# Computed density, band gap and volume per atom for a set of crystals with the rock-salt structure that contain bromine

The density, band gap and volume per atom in this table belong to 9 crystals with the rock-salt structure that contain bromine and result from calculations with PBE in VASP. The formula alone fixes the mean atomic mass, so this column does not come from the calculations.

| crystal | mean atomic mass (u) | density (g/cm³) | band gap (eV) | volume per atom (Å³) |
|---|---|---|---|---|
| KBr | 60 | 2.61 | 4.3 | 37.8 |
| RbBr | 83 | 3.16 | 4.2 | 43.4 |
| LiBr | 43 | 3.45 | 5.0 | 20.9 |
| CsBr | 106 | 3.50 | 4.3 | 50.5 |
| CrBr | 66 | 4.54 | 0.0 | 24.1 |
| ZnBr | 73 | 4.83 | 0.0 | 25.0 |
| TlBr | 142 | 6.12 | 2.3 | 38.6 |
| AgBr | 94 | 6.26 | 0.7 | 24.9 |
| TaBr | 130 | 10.83 | 0.0 | 20.0 |

As the band gap rises, the density tends to fall. TlBr does not fit this tendency: its band gap is larger than that of CrBr (2.3 eV against 0.0 eV), yet its density is higher, 6.12 g/cm³ against 4.54 g/cm³. Take the series KBr 4.3 eV, RbBr 4.2 eV, CsBr 4.3 eV: one element moves down its group, and the band gap shows no uniform rise or fall.